## Maximum atomic spin moments for a set of crystals of space group Pnma

Below are maximum atomic spin moments of 7 crystals of space group Pnma. They come from r2SCAN calculations run in VASP. The geometries used here were relaxed with PBEsol first. Unlike the other columns, the mean atomic mass follows from the formula and was not calculated.

| crystal | mean atomic mass (u) | max. spin moment of an atom (μB) |
|---|---|---|
| Co2Si | 48.7 | 1.02 |
| Co2Ge | 63.5 | 1.12 |
| Co3C | 47.2 | 1.32 |
| FeAs | 65.4 | 1.68 |
| MnB | 32.9 | 2.21 |
| Fe3C | 44.9 | 2.31 |
| CrAs | 63.5 | 2.79 |

Between the mean atomic mass and the maximum atomic spin moment, this table shows no clear connection. For the 3 crystals that contain cobalt, the mean maximum atomic spin moment is 1.15 μB. For the rest it is 2.25 μB. The largest maximum atomic spin moment belongs to CrAs. The smallest belongs to Co2Si.